## Calculated band gap on the k-point mesh and maximum atomic spin moment for crystals of three elements

Calculated band gap on the k-point mesh and maximum atomic spin moment for 17 crystals of three elements. Method r2SCAN, program VASP. Geometry from a prior relaxation with PBE+U. A gap below 0.1 eV counts as zero. The mean atomic mass column comes from the formula, not from the calculations.

| crystal | gap on the k-point mesh (eV) | mean atomic mass (u) | max. spin moment of an atom (μB) |
|---|---|---|---|
| Ba4Mn3F14 (P-62m) | 3.42 | 46.67 | 4.6 |
| Ni2B2O5 (P-1) | 2.47 | 24.33 | 1.7 |
| V2Te2O9 (Fdd2) | 2.30 | 38.54 | 0.0 |
| La2NiO4 (Cmce) | 2.17 | 57.22 | 1.6 |
| Ni3TeO6 (R3) | 1.46 | 39.97 | 1.7 |
| MnBiF6 (Cmme) | 1.35 | 47.24 | 3.8 |
| Sr4Cr2O7 (Cmce) | 0.94 | 43.57 | 2.8 |
| VMnF5 (C2/c) | 0.93 | 28.70 | 4.6 |
| V3CdO7 (R-3) | 0.64 | 34.29 | 0.9 |
| Mn2Pb3O6 (R-3c) | 0.58 | 75.22 | 4.4 |
| Rb4V2O5 (P2_1/c) | 0.54 | 47.61 | 1.8 |
| KCo2F5 (Imma) | 0.50 | 31.49 | 2.8 |
| Co11CuO16 (P2/m) | 0.15 | 34.56 | 2.6 |
| MnAg6O4 (P4_2/nmc) | 0.00 | 69.65 | 4.3 |
| MgMn4O5 (P3m1) | 0.00 | 32.41 | 4.5 |
| Na2Ni2F7 (Imma) | 0.00 | 26.94 | 1.9 |
| V2Sb2O7 (Imma) | 0.00 | 41.58 | 2.7 |

Checked maximum atomic spin moment against band gap on the k-point mesh: no clear connection in these data.